Formation energy, minimum optical phonon frequency and volume per atom computed for crystals of four elements

We calculated the formation energy, minimum optical phonon frequency and volume per atom of 13 crystals of four elements with SevenNet-0, using SevenNet, and the results are collected in the following table.

| crystal | structure | formation energy (eV/atom) | min. optical phonon at Γ (cm⁻¹) | volume per atom (Å³) |
|---|---|---|---|---|
| Cs2CuAsI6 | Fm-3m | -0.842 | -68 | 39.07 |
| AlGa2InSb4 | R3m | -0.137 | 31 | 31.71 |
| Cs2CuAuO2 | C2/m | -0.945 | 36 | 29.18 |
| PdPt3SiGe3 | Pm | -0.526 | 18 | 16.45 |
| Sr3Zr2HfO9 | P4/mmm | -3.280 | -68 | 14.60 |
| ScTaPb2O6 | Pmm2 | -2.397 | -63 | 14.16 |
| Ba2NbAlO6 | Fm-3m | -2.916 | 125 | 13.17 |
| BaHfTi2O6 | P4/mmm | -2.766 | -184 | 12.22 |
| ScGaInN3 | I4mm | -0.547 | -47 | 12.16 |
| MgZnCu2O4 | P3m1 | -1.248 | 49 | 11.97 |
| Zr2VCN2 | P-3m1 | -1.142 | 62 | 11.44 |
| Zr2HfSiO8 | Amm2 | -3.031 | -55 | 11.37 |
| YAlGa6N8 | C2/m | -0.404 | -224 | 10.31 |

Among the crystals considered, Cs2CuAsI6 has the largest volume per atom (39.07 Å³) and YAlGa6N8 the smallest (10.31 Å³). A comparison of the formation energy with the volume per atom reveals no clear trend for the crystals listed. Averaged over the 3 crystals that contain copper, the volume per atom is 26.74 Å³, and over the others 14.76 Å³. In the phonon frequencies listed in the table, negative values denote imaginary frequencies. An imaginary frequency indicates that the structure is not stable in this form.